The table below gives the elastic constant C12, formation energy and lattice parameter a for 10 crystals of space group F-43m that contain platinum. All values were obtained from PET-OMat-S calculations carried out in UPET.

```
crystal,C12 (GPa),formation energy (eV/atom),a (Å)
LaGdPt4,117,-1.087,7.80
ScZrPt4,150,-0.898,7.51
TiMnAlPt,125,-0.721,6.03
GdMgHgPt,66,-0.675,7.00
AlNiCuPt,183,-0.457,5.94
AlFeNiPt,187,-0.430,5.96
MnGaNiPt,180,-0.394,6.03
NaInPtPb,58,-0.215,6.99
MnGaPtOs,177,-0.191,6.12
ZnNiAuPt,176,-0.188,6.14
```

With an elastic constant C12 of 187 GPa, AlFeNiPt stands at the upper end of the range, while NaInPtPb, at 58 GPa, marks the lower end. A larger lattice parameter a is, for most of the crystals, accompanied by a lower elastic constant C12. Comparing LaGdPt4 and NaInPtPb shows a deviation from this behaviour, since LaGdPt4 combines a larger lattice parameter a (7.80 Å against 6.99 Å) with an elastic constant C12 that is higher (117 GPa against 58 GPa). The lattice parameter a of TiMnAlPt (6.03 Å) is close to that of AlFeNiPt (5.96 Å), while the elastic constant C12 of TiMnAlPt (125 GPa) departs clearly from that of AlFeNiPt (187 GPa).